### Fermi velocity and maximum zone-centre phonon frequency without LO shift of crystals of the CsCl type

Using vdW-DF-cx as implemented in SIESTA, we computed the Fermi velocity and maximum zone-centre phonon frequency without LO shift of 6 crystals of the CsCl type, and the table shows them side by side. The mean atomic mass is not a calculated result. It follows directly from the chemical formula.

```
crystal,mean atomic mass (u),mean Fermi velocity (×10⁵ m/s),"max. phonon at Γ, no LO shift (cm⁻¹)"
TiIn,81.3,2.31,217.48
CoRu,80.0,3.07,211.02
LaMg,81.6,3.93,209.79
ZrIn,103.0,3.22,175.01
HfIn,146.7,3.86,149.57
BaIn,126.1,5.22,96.72
```

A higher Fermi velocity generally goes with a lower maximum zone-centre phonon frequency without LO shift here, although individual crystals may not follow it. LaMg and ZrIn do not fit the pattern. The Fermi velocity of LaMg, 3.93 ×10⁵ m/s, is higher than that of ZrIn, 3.22 ×10⁵ m/s, but its maximum zone-centre phonon frequency without LO shift is higher: 209.79 cm⁻¹ versus 175.01 cm⁻¹. Similar Fermi velocities, 3.93 ×10⁵ m/s for LaMg and 3.86 ×10⁵ m/s for HfIn, go here with clearly different maximum zone-centre phonon frequencies without LO shift, 209.79 cm⁻¹ and 149.57 cm⁻¹. Down a group, the Fermi velocity grows at each step in this series: TiIn 2.31 ×10⁵ m/s, ZrIn 3.22 ×10⁵ m/s, HfIn 3.86 ×10⁵ m/s.